This table covers 8 crystals of two elements. For each crystal it gives Debye temperature and longitudinal speed of sound, as calculated with PBE in GPAW 26.7.0.

```
crystal    structure  elastic Debye temperature (K)  longitudinal speed of sound (km/s)
CrSi2         I4/mmm                         838.99                                 9.2
RuSi       CsCl type                         496.57                                 6.8
GaAs            Pa-3                         316.21                                 4.5
AlSb     zinc blende                         283.08                                 4.6
SnS        rock salt                         279.31                                 4.3
PdPt3     Cu3Au type                         246.98                                 4.1
Li2Ag         P6/mmm                         238.13                                 3.6
GeSn            P3m1                         230.81                                 3.8
```

Of the crystals in the table, CrSi2 has the highest Debye temperature, at 838.99 K. The lowest Debye temperature belongs to GeSn, at 230.81 K. Where the longitudinal speed of sound is higher, the Debye temperature is usually higher too. Compare AlSb with GaAs. The longitudinal speed of sound of AlSb is higher: 4.6 km/s against 4.5 km/s. The Debye temperature of AlSb is lower: 283.08 K against 316.21 K.